Data on maximum atomic spin moment and density for crystals that contain tellurium

For 10 crystals that contain tellurium, the table reports maximum atomic spin moment and density. All entries come from r2SCAN calculations run in VASP 6.6.1.

| crystal | max. spin moment of an atom (μB) | density (g/cm³) |
|---|---|---|
| Mn3TeO6 (R-3) | 4.5 | 5.332 |
| Ba2MnTeO6 (Fm-3m) | 4.5 | 6.618 |
| LaCrTeO6 (P312) | 2.8 | 5.717 |
| Fe2TeS6 (P4_2/mnm) | 2.8 | 4.063 |
| VTe2 (Pa-3) | 2.6 | 6.492 |
| LaCrTeO6 (P-31m) | 2.4 | 5.485 |
| CoAg2SiTe4 (I-4) | 2.3 | 5.786 |
| Sr2NiTeO6 (I4/m) | 1.7 | 6.141 |
| TiTe2 (Pa-3) | 1.4 | 6.055 |
| Ce2TeS2 (P-3m1) | 1.0 | 5.356 |

Close in density, at 5.332 g/cm³ and 5.356 g/cm³, the crystals Mn3TeO6 and Ce2TeS2 still differ markedly in maximum atomic spin moment, with 4.5 μB and 1.0 μB. In this set, knowing the density of a crystal says little about its maximum atomic spin moment.

These calculations leave open whether each crystal can be made. Some are known only on paper.